### Films that contain manganese compared by net spin moment per atom and density of states near the Fermi level

The table below gathers 12 films that contain manganese and gives their net spin moment per atom and density of states near the Fermi level, all calculated with PBEsol in VASP.

\begin{tabular}{lrrrr}
\hline
crystal & crystal structure & film & net moment per atom (μB) & DOS within 0.2 eV of the Fermi level (states/eV per atom) \\
\hline
MnSb(11-20) & – & 8 Å, Mn at the surface & 1.59 & 0.66 \\
MnNi2Se3(001) & – & 8 Å, Ni at the surface & 0.61 & 0.73 \\
LaMnSi(100) & P4/nmm & 6.0 Å & 0.53 & 0.97 \\
Mn2Co2SiGe(11-20) & P-6m2 & 6.0 Å & 1.11 & 0.94 \\
Mn3BiSb2(10-10) & – & 10 Å, Bi at the surface & 1.56 & 0.67 \\
CaMn2Ge2(100) & I4/mmm & 7.9 Å & 0.91 & 0.59 \\
LaPrMn2As2(100) & – & 8 Å, Pr at the surface & 0.91 & 1.72 \\
MnSn2(101) & I4/mcm & 8.2 Å & 0.77 & 0.63 \\
MnNiAs2(11-20) & – & 7 Å, Mn at the surface & 0.55 & 0.66 \\
MnFe2Pt3(110) & – & 11 Å, Mn at the surface & 1.78 & 0.82 \\
MnFe2Ni3B3(010) & – & 8 Å, Mn at the surface & 0.91 & 0.68 \\
MnAlCo2(110) & – & 10 Å, Al at the surface & 1.05 & 0.89 \\
\hline
\end{tabular}

In this set of crystals, the net spin moment per atom does not appear to depend in any clear way on the density of states near the Fermi level. At one end of the range stands LaPrMn2As2(100), whose density of states near the Fermi level of 1.72 states/eV per atom is the highest here. At the other end is CaMn2Ge2(100), with 0.59 states/eV per atom.